The table lists mean nearest-neighbour distance, band gap and density of states near the Fermi level for 10 crystals that contain aluminium, calculated with TPSS in VASP.

| crystal | structure | mean nearest-neighbour distance (Å) | band gap (eV) | DOS within 0.2 eV of the Fermi level (states/eV per atom) |
|---|---|---|---|---|
| SrAl2Si2 | P-3m1 | 2.66 | 0.00 | 0.1 |
| Ti3AlGe | Pm-3m | 2.51 | 0.00 | 0.9 |
| TiNbAl2 | Pmmm | 2.81 | 0.00 | 0.6 |
| AlNiCu2 | R-3m | 2.52 | 0.00 | 0.6 |
| NbAlC2 | P4/mmm | 2.19 | 0.00 | 0.2 |
| AlSb | NiAs type | 2.86 | 0.00 | 0.4 |
| HfAl3 | I4/mmm | 2.81 | 0.00 | 0.3 |
| Al3Pt2 | P-3m1 | 2.53 | 0.00 | 0.2 |
| AlIn2Sb2As | F222 | 2.82 | 0.00 | 0.4 |
| HfAlC2 | P4/mmm | 2.24 | 0.00 | 0.6 |

At the top in mean nearest-neighbour distance stands AlSb with 2.86 Å, at the bottom NbAlC2 with 2.19 Å. Sorted by mean nearest-neighbour distance, the crystals show no clear pattern in density of states near the Fermi level. The mean nearest-neighbour distance hardly separates AlNiCu2 (2.52 Å) from Al3Pt2 (2.53 Å), yet the density of states near the Fermi level does: 0.6 states/eV per atom for the first, 0.2 states/eV per atom for the second.